The following 8 crystals of space group Pm were calculated with PBEsol. The program was VASP. The table shows their volume per atom and density.

```
crystal       volume per atom (Å³)  density (g/cm³)
Ti2SnPb3O9                  12.904              8.4
MoSnO5                      13.464              5.2
ZrTi6PtSi8                  14.869              5.6
ZrTaW2Si4                   15.054             10.4
Cu3PS4                      17.060              4.3
ZrHfTiVO8                   18.191              3.8
TaVS5                       19.996              4.7
ScAl4Ga2InP8                21.518              3.2
```

The volume per atom spans a range from 12.904 Å³ for Ti2SnPb3O9 to 21.518 Å³ for ScAl4Ga2InP8. Crystals with a higher density tend to have a smaller volume per atom. The rule is not strict.

ZrTaW2Si4 is an exception. Its density is higher than that of MoSnO5 (10.4 g/cm³ against 5.2 g/cm³). Yet its volume per atom, 15.054 Å³, is larger than that of MoSnO5, 13.464 Å³. ZrTaW2Si4 has the larger volume per atom, yet it is the denser of the two. The reason is the mass of its atoms. Their mean mass is 94.0 u, against 42.1 u for MoSnO5. Density is mean atomic mass over volume per atom, so the heavier atoms decide the matter. Of the crystals listed, 3 contain oxygen. Their mean volume per atom is 14.853 Å³. The mean for the remainder is 17.699 Å³.